Computed values of mean nearest-neighbour distance, minimum direct gap and density in crystals that contain gold

The workflow computed mean nearest-neighbour distance, minimum direct gap and density for 9 crystals that contain gold. It used rev-vdW-DF2 as the method and CP2K 2026.2 as the program. The results are collected in the following table. The column for mean atomic mass does not come from the calculations. It is derived from the formula of each crystal.

```
crystal        structure  mean nearest-neighbour distance (Å)  minimum direct gap (eV)  mean atomic mass (u)  density (g/cm³)
ScAuSn      half-Heusler                               2.8137                     1.35                   120             8.73
AuBr            P4_2/ncm                               2.5277                     1.22                   138             8.29
AuBS2              I-42d                               2.0926                     1.51                    68             7.04
Zn2AlAuTe4         I-42m                               2.6763                     0.49                   108             5.95
AuCSN                R3m                               1.5235                     1.50                    64             5.02
GaAuCl4             C2/m                               2.4499                     1.07                    68             4.80
LiAuH2S2              Pm                               1.7248                     0.69                    45             4.61
RbAuH2S2              Pm                               1.8223                     1.00                    58             4.56
NaAuH2S2              Pm                               1.7787                     0.94                    48             4.55
```

- The mean nearest-neighbour distance is largest for ScAuSn (2.8137 Å) and smallest for AuCSN (1.5235 Å).
- As a rule, the mean nearest-neighbour distance is larger in crystals whose mean atomic mass is higher.
- Compare AuCSN with NaAuH2S2. The mean atomic mass is 64 u for AuCSN and 48 u for NaAuH2S2, so it is higher for AuCSN. The mean nearest-neighbour distance is 1.5235 Å for AuCSN and 1.7787 Å for NaAuH2S2, which is smaller for AuCSN.

Some of the crystals listed exist only on paper. These calculations cannot show whether all of them can be made.